Below you will find 7 yttrium vacancies. Their maximum shift of a host atom and outward shift of the neighbours were calculated with LDA, and VASP was the program used.

| crystal | crystal structure | defect | max. shift of a host atom (Å) | mean outward shift of neighbours (Å) |
|---|---|---|---|---|
| YSc2AlN4 | R3m | Y vacancy, cell of 31 atoms | 0.121 | 0.108 |
| Y2Sc3AlN6 | P3m1 | Y vacancy (site 2 of 2), cell of 35 atoms | 0.160 | 0.158 |
| YClO | P4/nmm | Y vacancy, cell of 23 atoms | 0.156 | 0.153 |
| YScInN3 | P3m1 | Y vacancy, cell of 23 atoms | 0.164 | 0.136 |
| YPt2 | cubic Laves | Y vacancy, cell of 23 atoms | 0.478 | -0.074 |
| YSc2N3 | P4/mmm | Y vacancy, cell of 47 atoms | 0.114 | 0.082 |
| YCu4Pt | F-43m | Y vacancy, cell of 23 atoms | 0.074 | -0.044 |

- Next, look at outward shift of the neighbours against maximum shift of a host atom. Here the values do not follow any clear pattern.
- If we average separately, the 4 crystals that contain scandium reach a mean outward shift of the neighbours of 0.121 Å, and the rest reach 0.012 Å.
- Among these crystals, the Y vacancy in Y2Sc3AlN6 has the largest outward shift of the neighbours (0.158 Å). The smallest value, -0.074 Å, is found for the Y vacancy in YPt2.